For 18 films with (11-20) faces that contain phosphorus, the minimum direct gap and ionisation energy were calculated with HSE06@PBE. The calculations were done in GPAW. The table shows the results. The crystal structures had been relaxed with PBEsol before these calculations.

| crystal | crystal structure | film | minimum direct gap (eV) | ionisation energy (eV) |
|---|---|---|---|---|
| MgCd2AsP(11-20) | P3m1 | 8.4 Å | 0.64 | 4.7 |
| GaBP2(11-20) | P3m1 | 5.2 Å | 1.07 | 5.8 |
| Al2GaAs2P(11-20) | P3m1 | 5.9 Å | 1.11 | 5.8 |
| K4ZnP2(11-20) | R-3m | 13.9 Å | 1.13 | 3.2 |
| Ga2AsP(11-20) | R3m | 5.9 Å | 1.15 | 5.5 |
| Mg3P2(11-20) | P-3m1 | 6.2 Å | 1.33 | 5.0 |
| In3AsP2(11-20) | P3m1 | 6.3 Å | 1.44 | 5.5 |
| B10As2P3N5(11-20) | – | 7 Å, As at the surface | 1.80 | 5.2 |
| Al2SbP(11-20) | R3m | 8.2 Å | 1.82 | 5.4 |
| GaIn2P3(11-20) | P3m1 | 10.1 Å | 2.03 | 5.7 |
| Al2AsP(11-20) | R3m | 17.7 Å | 2.14 | 5.9 |
| In2AsP(11-20) | R3m | 4.2 Å | 2.33 | 5.6 |
| AlIn2P3(11-20) | P3m1 | 8.1 Å | 2.34 | 5.9 |
| Al2GaInP4(11-20) | P3m1 | 9.8 Å | 2.41 | 5.9 |
| GaAlP2(11-20) | R3m | 7.7 Å | 2.43 | 6.0 |
| GaP(11-20) | wurtzite | 9.6 Å | 2.58 | 5.9 |
| AlP(11-20) | wurtzite | 9.6 Å | 2.67 | 6.3 |
| Ga3AsP2(11-20) | P3m1 | 3.9 Å | 2.68 | 5.9 |

Of all crystals in the table, AlP(11-20) has the highest ionisation energy, at 6.3 eV. K4ZnP2(11-20) has the lowest ionisation energy, at 3.2 eV. Most crystals with a larger minimum direct gap also show a higher ionisation energy. This does not have to hold for every pair. The trend does not hold for B10As2P3N5(11-20) and GaBP2(11-20). B10As2P3N5(11-20) has a minimum direct gap of 1.80 eV, while GaBP2(11-20) has 1.07 eV. However, B10As2P3N5(11-20) has an ionisation energy of 5.2 eV, which is lower than the 5.8 eV of GaBP2(11-20). Likewise, Al2SbP(11-20) and Al2GaAs2P(11-20) go against the tendency. The minimum direct gap is larger for Al2SbP(11-20) (1.82 eV) than for Al2GaAs2P(11-20) (1.11 eV). The ionisation energy of Al2SbP(11-20) (5.4 eV) is nevertheless lower than that of Al2GaAs2P(11-20) (5.8 eV).